## Computed effective electron mass and band gap of selected crystals that contain magnesium

For 11 crystals that contain magnesium, the effective electron mass and band gap were calculated with PBE, using VASP, and are summarised in the table.

```
crystal             electron mass (mₑ)  band gap (eV)
MgHfIn2O6 (P-6m2)                0.712           0.36
Mg3CdS4 (Pm-3m)                  0.193           0.51
Mg2Cd3Te4S (Cm)                  0.119           1.12
MgSeO (R3)                       0.856           1.38
Ba2MgS3 (P-6)                    0.530           1.40
Mg3Zn4CdSe8 (Pm)                 0.126           1.41
Mg2AlIn3S8 (R-3m)                0.389           1.66
Mg3ZnSi2Sn2N8 (C2)               0.227           1.79
Mg8TeSeS6 (Pm)                   0.239           1.97
Mg3Se2S (I-4m2)                  0.214           2.69
Mg3ZnSi2O8 (R-3m)                0.354           3.52
```

- Values of the effective electron mass range from 0.119 mₑ for Mg2Cd3Te4S to 0.856 mₑ for MgSeO.
- No clear relation between the band gap and the effective electron mass is found in this table.
- A similar band gap does not imply a similar effective electron mass: Ba2MgS3 and Mg3Zn4CdSe8, with 1.40 eV and 1.41 eV, have an effective electron mass of 0.530 mₑ and 0.126 mₑ, respectively.